**Calculated maximum atomic spin moment, band gap and density for crystals that contain calcium**

For 10 crystals that contain calcium, maximum atomic spin moment, band gap and density were computed using PBEsol in VASP 6.6.1, and the results are collected below. Mean atomic masses come from the formulas, not from the calculations. Usually PBEsol gives band gaps below the measured ones.

```
crystal              max. spin moment of an atom (μB)  band gap (eV)  mean atomic mass (u)  density (g/cm³)
CaLaNi2O6 (Fm-3m)                                0.31          0.000                 39.24             6.22
SrCaScReO6 (F-43m)                               0.50          0.000                 45.49             6.00
CaFe4Sb12 (Im-3)                                 0.53          0.000                101.45             7.69
Ca4TiRuO8 (Cmmm)                                 1.32          0.000                 31.23             4.21
CaCrMoO6 (P312)                                  1.87          0.000                 31.56             4.31
SrCaCo2O5 (Pmmm)                                 2.09          0.000                 36.17             5.21
Ca2VFeO6 (P4/mmm)                                2.29          0.000                 28.29             4.50
CaVCrO4 (Imma)                                   2.69          0.000                 29.57             4.24
CaFe2O4 (I4_1/amd)                               3.56          0.000                 30.82             4.35
Ca2Eu2As2O (I4/mmm)                              6.61          0.000                 78.56             5.73
```

Crystals with a higher density mostly have a higher mean atomic mass as well, though not in every case. Compare Ca2VFeO6 with Ca4TiRuO8. The density of Ca2VFeO6 is 4.50 g/cm³, that of Ca4TiRuO8 4.21 g/cm³, and yet the mean atomic mass of Ca2VFeO6 (28.29 u) is lower than that of Ca4TiRuO8 (31.23 u). Volume per atom of Ca4TiRuO8 is 12.33 Å³, against 10.44 Å³ for Ca2VFeO6. That is why Ca4TiRuO8 is the less dense of the two even with heavier atoms. Density is mean atomic mass over volume per atom. The density ranges from 4.21 g/cm³ for Ca4TiRuO8 to 7.69 g/cm³ for CaFe4Sb12.